Crystals of space group P-3m1: longitudinal speed of sound and elastic constant C44

Calculated longitudinal speed of sound and elastic constant C44 (method PET-MAD-S 1.6, code UPET) are tabulated for 13 crystals of space group P-3m1.

```
crystal    longitudinal speed of sound (km/s)  C44 (GPa)
Al5Cu                                    5.89      15.52
RbKZrF6                                  3.72      15.53
CdPb2Se3                                 3.23      26.85
Cd2PbSe2S                                3.69      30.15
Mg6Te5Se                                 4.41      34.08
Sr3SeS2                                  4.89      39.70
GeSn2S3                                  4.51      48.98
HfTa2N3                                  5.13     166.92
Zr2HfN3                                  6.45     170.36
Hf2VN3                                   6.12     181.80
HfTi2N3                                  7.14     183.64
TiNb2C3                                  8.19     193.62
SiC5                                    14.94     283.56
```

SiC5 has the highest longitudinal speed of sound in the table (14.94 km/s), and CdPb2Se3 has the lowest longitudinal speed of sound (3.23 km/s). The elastic constant C44 follows the longitudinal speed of sound in most cases: a higher longitudinal speed of sound, a higher elastic constant C44. Compare Al5Cu and Mg6Te5Se: longitudinal speed of sound 5.89 km/s and 4.41 km/s, elastic constant C44 15.52 GPa and 34.08 GPa. Despite the higher longitudinal speed of sound, Al5Cu has the lower elastic constant C44.